**On the band gaps of crystals that contain sulfur**

Calculations with VASP at the MS2 level furnish the band gaps of the 12 crystals that contain sulfur collected in the following table. The geometries used here are those obtained from an earlier relaxation with PBEsol. The column giving the mean atomic mass is derived from the formula, not from the calculations.

```
crystal,structure,mean atomic mass (u),band gap (eV)
SiS2,I-42d,31,3.44
Ga2CdS4,I-4,54,2.65
LaCuS2,P2_1/c,67,1.43
RuS2,Pa-3,55,0.94
LaNbPb2S6,Pmm2,84,0.51
Sn4TeSe2S5,Cm,77,0.35
ZnPb3S4,R-3m,102,0.17
Cd3Hg3TeSe2S3,P31m,110,0.00
Zn3Te2S,I4/mmm,81,0.00
PtGe3S4,Pmmm,68,0.00
MnMoSeS,P3m1,65,0.00
Hg6TeSeS4,P3m1,128,0.00
```

- There is a general tendency for the band gap to be smaller in those crystals whose mean atomic mass is higher.
- The tendency does not hold for LaNbPb2S6 and MnMoSeS. Although the mean atomic mass of LaNbPb2S6 is higher (84 u as against 65 u), its band gap of 0.51 eV is larger than the 0.00 eV of MnMoSeS.
- Averaged over the 4 crystals that contain tellurium, the band gap is 0.09 eV, compared with 1.14 eV for the others.